Formation energy, mean nearest-neighbour distance and density across crystals of three elements

I ran rev-vdW-DF2 calculations in VASP 6.6.1 on 9 crystals of three elements, and the table below collects their formation energy, mean nearest-neighbour distance and density. The column for mean atomic mass is derived from each formula, not computed.

```
crystal,structure,mean atomic mass (u),formation energy (eV/atom),mean nearest-neighbour distance (Å),density (g/cm³)
NiAsSe3,C2/m,74,-0.1183,2.44,5.9
W2Te3S,Cm,130,-0.2542,2.57,8.9
CdPbSe2,P-6m2,119,-0.2895,2.73,5.7
Pb2SeO,P-4m2,127,-0.4381,2.75,8.8
Ta4Se5S3,Cm,101,-0.9575,2.52,7.9
ZrTeSe,P-6m2,99,-0.9826,2.82,6.0
TaW3S8,Imm2,82,-1.0186,2.42,7.5
Cd3GeO4,Cm,59,-1.1526,2.10,7.0
TiSbO3,P4mm,44,-2.1673,1.97,5.5
```

Crystals with a higher mean atomic mass mostly have a larger mean nearest-neighbour distance as well, though not in every case. W2Te3S and ZrTeSe do not fit the tendency. With 130 u against 99 u, W2Te3S has the higher mean atomic mass, while its mean nearest-neighbour distance of 2.57 Å is smaller than the 2.82 Å of ZrTeSe. ZrTeSe has the largest mean nearest-neighbour distance here (2.82 Å), while TiSbO3 has the smallest (1.97 Å).